Crystals of three elements and their volume per atom and minimum direct gap

This table lists volume per atom and minimum direct gap for 13 crystals of three elements, all calculated with rVV10 in the unnamed code.

```
crystal   structure  volume per atom (Å³)  minimum direct gap (eV)
W3Te5Se          Cm                 25.95                    0.944
MgAl2Se4       R-3m                 24.79                    0.855
Ga2TeSe         R3m                 28.52                    0.343
PTeS2            P1                 29.14                    0.849
Pb3SeO6        Cmcm                 19.54                    1.676
H27SeC17        P-1                  8.17                    2.437
W2SeS3         P3m1                 19.25                    1.272
AlB2N3         Amm2                 10.62                    2.412
CdSn5S6          Pm                 25.11                    0.820
TiGeO3          R-3                 14.15                    1.744
ZrHfS4        P-3m1                 22.92                    1.410
W2TeS3         P3m1                 20.34                    0.876
ZnPbO2         Pmma                 18.26                    0.825
```

The largest minimum direct gap in the table belongs to H27SeC17, at 2.437 eV, and the smallest to Ga2TeSe, at 0.343 eV. Crystals with a larger minimum direct gap mostly have a smaller volume per atom. W3Te5Se and ZnPbO2 don't follow the trend. The minimum direct gap of W3Te5Se is 0.944 eV, that of ZnPbO2 0.825 eV, yet W3Te5Se has the larger volume per atom: 25.95 Å³ against 18.26 Å³. Take the 4 crystals that contain tellurium: mean minimum direct gap 0.753 eV. The others: mean minimum direct gap 1.495 eV.